We begin with a table of 17 crystals that contain oxygen. It shows the transverse speed of sound, density, Young's modulus and mean nearest-neighbour distance of each crystal, calculated in the unnamed code with r2SCAN.

| crystal | transverse speed of sound (km/s) | density (g/cm³) | Young's modulus (GPa) | mean nearest-neighbour distance (Å) |
|---|---|---|---|---|
| CaHf2PbO6 (P4/mmm) | 3.30 | 8.39 | 233.5 | 2.2207 |
| Zr2TeSO2 (P2_1) | 2.77 | 6.02 | 122.8 | 2.3040 |
| In2MoO6 (P4_2/mnm) | 3.44 | 6.32 | 198.0 | 1.9663 |
| YAlGaInO6 (R3) | 3.82 | 6.17 | 230.2 | 1.9652 |
| MgIn2O4 (spinel) | 3.32 | 5.90 | 170.2 | 2.0744 |
| MgZnIn4O8 (F-43m) | 3.20 | 6.30 | 169.7 | 2.0707 |
| GdYSc2O6 (Pmn2_1) | 3.92 | 5.79 | 228.8 | 2.1211 |
| BaLaZr2O6 (Fm-3m) | 3.00 | 6.31 | 153.0 | 2.2631 |
| TiAl2O5 (Cmcm) | 5.31 | 3.72 | 268.2 | 1.8491 |
| Rh2O3 (R-3c) | 3.76 | 7.97 | 293.8 | 2.0347 |
| Sr2HfGeO6 (Fm-3m) | 4.02 | 7.04 | 283.6 | 2.0897 |
| GaIn3O6 (R-3) | 3.21 | 6.84 | 182.1 | 2.0445 |
| VO2 (fluorite) | 4.32 | 5.27 | 263.6 | 2.0399 |
| LiTa2AgO6 (R32) | 3.12 | 8.29 | 208.4 | 2.0321 |
| LuNbO4 (P2/c) | 2.98 | 7.80 | 182.1 | 1.9595 |
| Ba2AlOsO6 (Fm-3m) | 3.58 | 7.88 | 255.4 | 2.1340 |
| BaZrO3 (cubic perovskite) | 4.03 | 6.18 | 250.2 | 2.2767 |

The transverse speed of sound ranges from 2.77 km/s for Zr2TeSO2 to 5.31 km/s for TiAl2O5. In most cases, a crystal whose transverse speed of sound is higher also has a Young's modulus that is higher. Not every crystal fits this picture. For MgIn2O4 the transverse speed of sound is 3.32 km/s, which is higher than the 3.12 km/s of LiTa2AgO6, but for LiTa2AgO6 the Young's modulus is 208.4 GPa, and that of MgIn2O4, 170.2 GPa, is lower. Another exception is found when BaZrO3 is compared with Rh2O3. The transverse speed of sound of BaZrO3 is higher, at 4.03 km/s compared with 3.76 km/s for Rh2O3, but its Young's modulus of 250.2 GPa is lower than the value of 293.8 GPa for Rh2O3. Of the crystals in the table, 3 contain aluminium. Their mean transverse speed of sound is 4.24 km/s, whereas the remaining crystals have a mean of 3.46 km/s.